Results for point defects in crystals that contain nitrogen: distance to the site's neighbours and density of states near the Fermi level

Below are calculated values of the distance to the site's neighbours and density of states near the Fermi level for 16 point defects in crystals that contain nitrogen. The method is r2SCAN, and the program is the unnamed code.

\begin{tabular}{lrrrr}
\hline
crystal & crystal structure & defect & mean distance to neighbours (Å) & DOS within 0.4 eV of the Fermi level (states/eV per atom) \\
\hline
WN & wurtzite & Ga-doped, cell of 36 atoms & 1.9925 & 0.55 \\
TiTaCN & R3m & V-doped, cell of 52 atoms & 2.1667 & 0.32 \\
MoN & WC type & B-doped, cell of 36 atoms & 2.1981 & 0.51 \\
Zr2Ti3N5 & R-3m & 20\% O & 2.2327 & 0.45 \\
TaWN2 & Pmm2 & O-doped, cell of 24 atoms & 2.2575 & 0.41 \\
Hf2InN & P6\_3/mmc & Nb-doped, cell of 32 atoms & 2.2592 & 0.34 \\
Hf2TiNb3N6 & P3m1 & 4.17\% O & 2.2654 & 0.30 \\
ZrN & rock salt & B-doped, cell of 32 atoms & 2.3014 & 0.31 \\
HfN & rock salt & Lu-doped, cell of 54 atoms & 2.3020 & 0.27 \\
HfTaNb4N6 & Amm2 & P-doped, cell of 24 atoms & 2.3719 & 0.29 \\
Sc3InN & Pm-3m & P-doped, cell of 40 atoms & 2.4105 & 0.47 \\
Hf3Ti3C2N4 & Cm & Pb-doped, cell of 36 atoms & 2.4363 & 0.26 \\
Zr2HfTi3N6 & Cm & 16.7\% S & 2.4826 & 0.40 \\
ZrHf7CN7 & Cm & Cl-doped, cell of 32 atoms & 2.4833 & 0.24 \\
B7P2N5 & R3m & 25\% Te & 2.6366 & 0.07 \\
Ba6NO3F2 & C2/m & K-doped, cell of 36 atoms & 2.8977 & 0.16 \\
\hline
\end{tabular}

The distance to the site's neighbours and the density of states near the Fermi level tend to move in opposite directions. Where the distance to the site's neighbours is larger, the density of states near the Fermi level is mostly lower. Compare P-doped Sc3InN with V-doped TiTaCN. The distance to the site's neighbours is larger for P-doped Sc3InN (2.4105 Å) than for V-doped TiTaCN (2.1667 Å). Still, the density of states near the Fermi level of P-doped Sc3InN is higher, at 0.47 states/eV per atom against 0.32 states/eV per atom. P-doped Sc3InN and Pb-doped Hf3Ti3C2N4 are close in distance to the site's neighbours (2.4105 Å, 2.4363 Å). They differ clearly in density of states near the Fermi level (0.47 states/eV per atom, 0.26 states/eV per atom).